For 9 crystals that contain antimony, density and volume per atom were calculated with r2SCAN using GPAW. The results are given below. The mean atomic mass is not a calculated result. It follows from the chemical formula.

```
crystal          structure  density (g/cm³)  volume per atom (Å³)  mean atomic mass (u)
Cu3Sb                Fm-3m              8.8                  14.7                    78
Ni2Pd7Sn2Sb          P-3m1             10.9                  15.5                   102
Au3SbO4              P-43n             10.3                  15.6                    97
MgAuSb        half-Heusler              8.4                  22.7                   114
NaLi2Sb             P6_3mc              2.9                  23.0                    40
KNa2SbS4             I-42m              2.8                  25.0                    42
SrCuSb        half-Heusler              5.8                  25.9                    91
Al2In2SbAs2P            Pm              4.6                  26.2                    73
Ca4SbAs               I4mm              3.3                  29.6                    59
```

Crystals with a larger volume per atom tend to have a lower density. SrCuSb and NaLi2Sb do not follow this tendency. SrCuSb has the larger volume per atom (25.9 Å³ against 23.0 Å³), but its density is higher (5.8 g/cm³ against 2.9 g/cm³). Comparing SrCuSb and NaLi2Sb: SrCuSb has the larger volume per atom but also the heavier atoms on average (91 u against 40 u). Since density is mean atomic mass divided by volume per atom, the mass difference decides, and SrCuSb is denser. These calculations do not show whether all of these crystals can be made. Some of them exist only on paper.